This table gives maximum gap near the Fermi level, change in volume per atom and distance to the site's neighbours for 11 point defects in crystals that contain silicon. Calculations done in GPAW at the PBEsol level.

```
crystal    crystal structure                                                               defect  max. gap near the Fermi level (eV)  change in volume (%)  mean distance to neighbours (Å)
Mg2SiSnN4                I-4                        25% In, +3% biaxial strain in the (001) plane                               1.340                 4.132                             2.25
SiGe                      Cm                                           Bi-doped, cell of 32 atoms                               0.239                 1.903                             2.67
Si5Ge3                 P-43m                                                                5% In                               0.311                 1.771                             2.53
Si3Ge2                  C2/m                                           Sb-doped, cell of 30 atoms                               0.309                 1.727                             2.62
Si3Ge                     Pm                                           Al-doped, cell of 24 atoms                               0.234                 0.602                             2.43
ZnHgSiSe4                I-4                                           Al-doped, cell of 35 atoms                               1.039                 0.435                             2.41
SiGe2                   C2/m  Al-doped, +0.5% biaxial strain in the (001) plane, cell of 36 atoms                               0.362                 0.053                             2.45
TiSi4C5                   Cm                                            P-doped, cell of 30 atoms                               1.294                -0.738                             1.81
CdSiP2                 I-42d                                                               25% Zn                               1.220                -2.566                             2.40
Si4Ge                   R-3m                                            B-doped, cell of 30 atoms                               0.357                -2.836                             2.10
HfSiO4                 F-43m                                            B-doped, cell of 24 atoms                               4.544                -3.857                             1.46
```

Trend: larger distance to the site's neighbours, smaller maximum gap near the Fermi level. It holds for most rows, not all. Si5Ge3 with 5% In and Al-doped Si3Ge go against this. Distance to the site's neighbours: 2.53 Å for Si5Ge3 with 5% In, 2.43 Å for Al-doped Si3Ge. Maximum gap near the Fermi level: 0.311 eV for Si5Ge3 with 5% In, 0.234 eV for Al-doped Si3Ge. So Si5Ge3 with 5% In has the larger distance to the site's neighbours but the larger maximum gap near the Fermi level. Al-doped ZnHgSiSe4 and B-doped Si4Ge are another exception. Al-doped ZnHgSiSe4 has the larger distance to the site's neighbours (2.41 Å against 2.10 Å), but its maximum gap near the Fermi level is larger (1.039 eV against 0.357 eV). Average maximum gap near the Fermi level: 0.302 eV over the 6 crystals that contain germanium, 1.887 eV over all others. B-doped HfSiO4 has the largest maximum gap near the Fermi level in the table, 4.544 eV. Al-doped Si3Ge has the smallest, 0.234 eV.